For 11 films that contain magnesium, the mean nearest-neighbour distance and band gap were calculated with PBE in the unnamed plane-wave code and are given in the table.

| crystal | crystal structure | film | mean nearest-neighbour distance (Å) | band gap (eV) |
|---|---|---|---|---|
| MgGeO3(0001) | R-3 | 13.9 Å | 1.92 | 3.627 |
| Mg2SnO4(100) | Pbam | 10.4 Å | 2.02 | 1.767 |
| MgCoO2(100) | Pmn2_1 | 4.9 Å | 1.90 | 0.352 |
| Mg4SiGe(101) | P4/mmm | 7.2 Å | 2.72 | 0.623 |
| MgTiO3(0001) | R-3 | 18.7 Å | 1.89 | 2.273 |
| MgZn4S5(11-20) | – | 8 Å, S at the surface | 2.31 | 2.643 |
| Mg2Sn2As3(11-20) | R3m | 4.1 Å | 2.72 | 0.000 |
| Mg2Hg2SeS3(11-20) | R3m | 8.4 Å | 2.46 | 1.603 |
| MgBe3O4(11-20) | P3m1 | 7.2 Å | 1.64 | 3.925 |
| MgTe(001) | rock salt | 14.9 Å | 2.92 | 0.467 |
| Mg2ZnAg(110) | Heusler | 9.4 Å | 2.87 | 0.000 |

MgGeO3(0001) (mean nearest-neighbour distance 1.92 Å) and MgCoO2(100) (mean nearest-neighbour distance 1.90 Å) are close in mean nearest-neighbour distance but differ clearly in band gap, 3.627 eV against 0.352 eV. On the whole, as mean nearest-neighbour distance rises, band gap falls, with some departures. MgZn4S5(11-20) goes against this: its mean nearest-neighbour distance is larger than that of MgCoO2(100) (2.31 Å against 1.90 Å), yet its band gap is larger (2.643 eV against 0.352 eV).